## Calculated electron affinity, ionisation energy and minimum direct gap of films that contain oxygen

This table gathers calculated values of the electron affinity, ionisation energy and minimum direct gap for 9 films that contain oxygen. All of them come from BLYP calculations run in SIESTA 5.4.2. These calculations start from structures relaxed in a preceding step with PBE.

| crystal | crystal structure | film | electron affinity (eV) | ionisation energy (eV) | minimum direct gap (eV) |
|---|---|---|---|---|---|
| Li2NbBiO6(11-20) | R-3 | 10.5 Å | 6.14 | 6.91 | 0.87 |
| TiGeO4(010) | Cmmm | 6.5 Å | 5.74 | 7.50 | 1.76 |
| LaAsO3(001) | P2_1/m | 12.1 Å | 1.94 | 4.65 | 2.96 |
| TiSiO4(100) | Cmmm | 15.7 Å | 6.33 | 7.22 | 0.89 |
| Al2O3(001) | C2/m | 5.5 Å | 3.35 | 6.39 | 3.05 |
| YAlO3(11-20) | R-3c | 5.3 Å | 1.82 | 5.92 | 4.12 |
| Lu2Si2O7(110) | C2/m | 10.7 Å | 2.13 | 6.24 | 4.12 |
| MgV2O6(010) | C2/m | 5.2 Å | 4.84 | 7.35 | 2.51 |
| Li2ZrO3(010) | C2/c | 4.5 Å | 2.58 | 4.29 | 1.71 |

For most pairs of crystals in the table, the one whose minimum direct gap is larger has the smaller electron affinity. The tendency does not hold for MgV2O6(010) and Li2ZrO3(010). Here the crystal with the larger minimum direct gap is MgV2O6(010) (2.51 eV against 1.71 eV), but the electron affinity of MgV2O6(010) (4.84 eV) is larger than that of Li2ZrO3(010) (2.58 eV).